## A look at minimum direct gaps across crystals of space group Pmmm

Below you'll find the minimum direct gaps of 8 crystals of space group Pmmm. Everything was calculated in the unnamed code at the HSE06 level. All structures had already been relaxed with PBE before these calculations. Just to be clear, the mean atomic mass comes from the formula, not from the calculations.

```json
[
  {"crystal": "SiGe2SnO8", "minimum direct gap (eV)": 3.09, "mean atomic mass (u)": 35},
  {"crystal": "SiSn3O8", "minimum direct gap (eV)": 2.57, "mean atomic mass (u)": 43},
  {"crystal": "BaSrZrHfO6", "minimum direct gap (eV)": 4.98, "mean atomic mass (u)": 59},
  {"crystal": "SiGe2PbO8", "minimum direct gap (eV)": 1.73, "mean atomic mass (u)": 42},
  {"crystal": "HfSiGe2O8", "minimum direct gap (eV)": 3.12, "mean atomic mass (u)": 40},
  {"crystal": "Sn2Pb2N3F3", "minimum direct gap (eV)": 0.72, "mean atomic mass (u)": 75},
  {"crystal": "ZrSiGe2O8", "minimum direct gap (eV)": 2.90, "mean atomic mass (u)": 33},
  {"crystal": "BaSrHfSnO6", "minimum direct gap (eV)": 4.94, "mean atomic mass (u)": 62}
]
```

There's no obvious trend connecting minimum direct gap with mean atomic mass in these data. The range of minimum direct gap runs from 0.72 eV for Sn2Pb2N3F3 up to 4.98 eV for BaSrZrHfO6.